Calculated change in volume per atom and density of states near the Fermi level for point defects in crystals that contain sulfur

This memo covers 16 point defects in crystals that contain sulfur. For each one the table gives change in volume per atom and density of states near the Fermi level, as calculated with r2SCAN in the unnamed code.

| crystal | crystal structure | defect | change in volume (%) | DOS within 0.4 eV of the Fermi level (states/eV per atom) |
|---|---|---|---|---|
| CoS | NiAs type | Bi-doped, cell of 36 atoms | 16.7 | 0.592 |
| CoNi2S4 | spinel | Bi-doped, cell of 28 atoms | 8.5 | 0.570 |
| ReMoTe2S2 | Imm2 | In-doped, cell of 24 atoms | 6.5 | 0.379 |
| Cd3SeS2 | P-3m1 | 12.5% Bi | 4.0 | 0.198 |
| Ni3S4 | Fd-3m | Mg-doped, cell of 28 atoms | 3.8 | 0.594 |
| NbPbS2 | P6_3/mmc | Te-doped, cell of 32 atoms | 2.0 | 0.324 |
| La2SeS | P4/mmm | Te-doped, cell of 32 atoms | 2.0 | 0.573 |
| NbS | NiAs type | Cl-doped, cell of 36 atoms | 0.9 | 0.614 |
| Ir3S8 | R-3 | Cl-doped, cell of 33 atoms | 0.9 | 0.142 |
| LaZnSbS | P4/nmm | Sr-doped, cell of 32 atoms | 0.9 | 0.189 |
| Co2NiS4 | spinel | 6.25% As | 0.7 | 0.517 |
| Sn4Te2SeS5 | Cm | 25% I | 0.5 | 0.151 |
| ScS | rock salt | 3.7% Se | 0.5 | 0.526 |
| Cu2PS4 | I-42m | As-doped, cell of 56 atoms | 0.0 | 0.698 |
| LuS | rock salt | Zr-doped, cell of 32 atoms | -0.4 | 0.390 |
| SnSb2Te2S2 | R-3m | 25% Ag | -2.2 | 0.311 |

There is no obvious pattern connecting change in volume per atom with density of states near the Fermi level in the table. Taking the 3 crystals that contain tellurium as one group, their mean density of states near the Fermi level is 0.280 states/eV per atom, while the rest of the table averages 0.456 states/eV per atom.